The Fermi velocities listed here for 18 crystals of two elements are calculated values. We obtained them with WC in GPAW. Before these calculations, all structures had been relaxed with PBE. The mean atomic mass in the table is not a result of the calculations. It follows directly from the formula.

| crystal | structure | mean atomic mass (u) | mean Fermi velocity (×10⁵ m/s) |
|---|---|---|---|
| TaW | Cmmm | 182.39 | 6.27 |
| InBi | P4/nmm | 161.90 | 6.42 |
| AgIr | WC type | 150.05 | 3.08 |
| IrMo | Pmma | 144.09 | 5.51 |
| TaGe | I4_1md | 126.79 | 2.31 |
| AgRu | WC type | 104.47 | 3.17 |
| CrTe | NiAs type | 89.80 | 2.87 |
| GaCo | CsCl type | 64.33 | 2.51 |
| NiCu | I4_1/amd | 61.12 | 1.97 |
| FeNi | CsCl type | 57.27 | 2.41 |
| ZrC | rock salt | 51.62 | 5.58 |
| AlFe3 | Fm-3m | 48.63 | 2.49 |
| TiSi | Cmmm | 37.98 | 4.27 |
| Li3In | Fm-3m | 33.91 | 8.32 |
| VN | rock salt | 32.47 | 4.31 |
| VN | NiAs type | 32.47 | 2.41 |
| VN | P4/nmm | 32.47 | 4.51 |
| TiC | rock salt | 29.94 | 5.58 |

Within this set, there is no clear link between Fermi velocity and mean atomic mass. A nearly equal Fermi velocity does not mean a similar mean atomic mass. IrMo has 5.51 ×10⁵ m/s and 144.09 u, ZrC has 5.58 ×10⁵ m/s and 51.62 u.